# Poisson's ratio and bulk modulus for a set of crystals that contain sulfur

Calculated with r2SCAN in VASP, the Poisson's ratio and bulk modulus of 7 crystals that contain sulfur are collected in the table below. Mean atomic mass in the table comes from the chemical formula, not from the calculations.

| crystal | structure | Poisson's ratio | mean atomic mass (u) | bulk modulus (GPa) |
|---|---|---|---|---|
| MgS2 | C2/m | 0.352 | 29 | 64.2 |
| BaS2 | C2/c | 0.330 | 67 | 38.0 |
| Sr3SiS | Imma | 0.310 | 65 | 34.0 |
| GeSnS4 | I-4 | 0.251 | 53 | 19.4 |
| PdPtS2 | I4_122 | 0.396 | 91 | 126.8 |
| InTlAg2S4 | I-4 | 0.387 | 83 | 56.5 |
| AgSbS2 | R3m | 0.421 | 73 | 62.1 |

Of all entries, PdPtS2 has the highest bulk modulus at 126.8 GPa, while GeSnS4 has the lowest at 19.4 GPa. As a general tendency, a higher Poisson's ratio goes with a higher bulk modulus in this table. One exception: InTlAg2S4 has the higher Poisson's ratio (0.387 against 0.352 for MgS2), yet its bulk modulus (56.5 GPa) is lower than that of MgS2 (64.2 GPa).